## Computed values of surface energy, net spin moment per atom and work function for films with (10-10) faces

Calculated values of the surface energy, net spin moment per atom and work function are given below for 7 films with (10-10) faces. They were obtained with PBEsol, using GPAW.

| crystal | crystal structure | film | surface energy (J/m²) | net moment per atom (μB) | work function (eV) |
|---|---|---|---|---|---|
| CoPd(10-10) | NiAs type | 6.9 Å | 1.8 | 1.12 | 5.097 |
| CoRh(10-10) | NiAs type | 6.8 Å | 2.3 | 1.18 | 5.039 |
| CrFeSb2(10-10) | P-3m1 | 6.8 Å | 1.3 | 1.09 | 4.637 |
| Mn3FeTe4(10-10) | P-3m1 | 10.6 Å | 0.7 | 1.55 | 4.589 |
| MnCrTe2(10-10) | P-3m1 | 14.2 Å | 0.6 | 1.83 | 4.583 |
| AlCo(10-10) | R-3m | 5.4 Å | 2.0 | 0.40 | 4.295 |
| Be2Fe(10-10) | P6_3/mmc | 10.8 Å | 3.5 | 0.60 | 4.134 |

The values of the surface energy extend from 0.6 J/m², obtained for MnCrTe2(10-10), up to 3.5 J/m², obtained for Be2Fe(10-10). The net spin moment per atom tends to be smaller where the surface energy is higher. An exception is provided by CoRh(10-10) and CrFeSb2(10-10). The surface energy is higher for CoRh(10-10), at 2.3 J/m² compared with 1.3 J/m², yet the net spin moment per atom of CoRh(10-10) is larger, at 1.18 μB compared with 1.09 μB.